For 7 crystals of space group R-3m that contain nitrogen, the lattice parameter a, density and Fermi velocity were calculated with PBEsol, using Quantum ESPRESSO. The results are given in the table below.

| crystal | a (Å) | density (g/cm³) | mean Fermi velocity (×10⁵ m/s) |
|---|---|---|---|
| Ba2N | 3.941 | 4.8 | 2.8 |
| V2N | 2.826 | 6.2 | 3.0 |
| Ti2N | 2.990 | 5.0 | 3.1 |
| InCd2N | 3.406 | 8.1 | 5.2 |
| ZrCrN2 | 3.136 | 7.1 | 6.3 |
| In2PN | 3.521 | 7.0 | 6.9 |
| Nb2CN | 3.126 | 8.1 | 7.4 |

The Fermi velocity ranges from 2.8 ×10⁵ m/s for Ba2N to 7.4 ×10⁵ m/s for Nb2CN. The Fermi velocity and the density mostly move in the same direction. A crystal with a higher Fermi velocity usually also has a higher density. Comparing In2PN with InCd2N shows an exception. The Fermi velocity of In2PN is higher (6.9 ×10⁵ m/s against 5.2 ×10⁵ m/s), while its density is lower (7.0 g/cm³ against 8.1 g/cm³).